## Table of mean nearest-neighbour distance, work function and surface energy for films with (111) faces

The data set covers 9 films with (111) faces. Their mean nearest-neighbour distance, work function and surface energy are computed values, from PBE calculations run in CP2K.

| crystal | crystal structure | film | mean nearest-neighbour distance (Å) | work function (eV) | surface energy (J/m²) |
|---|---|---|---|---|---|
| Pd3Sn(111) | Cu3Au type | 9.3 Å | 2.84 | 4.654 | 1.1 |
| MnPt3(111) | Cu3Au type | 6.7 Å | 2.76 | 5.093 | 1.8 |
| Rh(111) | fcc | 8.9 Å | 2.69 | 4.909 | 2.1 |
| Cs2WCl6(111) | Fm-3m | 12.2 Å | 2.68 | 3.770 | 0.1 |
| TaRu3(111) | Cu3Au type | 6.7 Å | 2.68 | 4.880 | 2.4 |
| Ru(111) | fcc | 6.5 Å | 2.64 | 5.060 | 2.2 |
| LiZn(111) | Fd-3m | 7.0 Å | 2.59 | 2.854 | 0.9 |
| K2WCl6(111) | Fm-3m | 5.8 Å | 2.59 | 4.116 | 0.1 |
| NiSi2(111) | fluorite | 9.3 Å | 2.33 | 4.455 | 1.0 |

On the whole, work function and surface energy rise together: where the work function is larger, the surface energy tends to be higher as well. The trend does not hold for MnPt3(111) and TaRu3(111). Although MnPt3(111) has the larger work function of the two (5.093 eV versus 4.880 eV), its surface energy of 1.8 J/m² is lower than that of TaRu3(111) (2.4 J/m²).